The table below lists the mean nearest-neighbour distance, density and formation energy of 10 crystals that contain gold, as calculated with r2SCAN in VASP. Unlike the other columns, the mean atomic mass was not calculated but taken from the formula.

| crystal | structure | mean nearest-neighbour distance (Å) | density (g/cm³) | mean atomic mass (u) | formation energy (eV/atom) |
|---|---|---|---|---|---|
| AuHg3 | Pm-3n | 2.9013 | 14.8 | 199.69 | 0.1146 |
| InCuAu2 | Heusler | 2.8074 | 13.9 | 143.08 | −0.1002 |
| MgAlAu2 | P6_3/mmc | 2.6929 | 10.4 | 111.31 | −0.5448 |
| In2Ag2Au3Si3 | Pm | 2.6223 | 9.7 | 112.05 | 0.1607 |
| LiAu | NiAs type | 2.6566 | 9.2 | 101.95 | −0.4188 |
| AgAuO2 | R-3m | 2.0977 | 9.2 | 84.21 | 0.0525 |
| Al2AgAu | P-1 | 2.6174 | 8.8 | 89.70 | −0.2186 |
| LiScAuSn | F-43m | 2.8862 | 8.2 | 91.89 | −0.5508 |
| Ca4AgAuO6 | C2/m | 2.2035 | 5.7 | 46.76 | −2.1963 |
| Cs2AuPBr6 | P4/mmm | 2.8394 | 5.1 | 97.32 | −1.0797 |

There is a tendency for formation energy and density to go together: a higher formation energy generally comes with a higher density. Compare AgAuO2 with MgAlAu2. The formation energy of AgAuO2 is 0.0525 eV/atom, that of MgAlAu2 −0.5448 eV/atom, and yet the density of AgAuO2 (9.2 g/cm³) is lower than that of MgAlAu2 (10.4 g/cm³). The formation energy ranges from −2.1963 eV/atom for Ca4AgAuO6 to 0.1607 eV/atom for In2Ag2Au3Si3.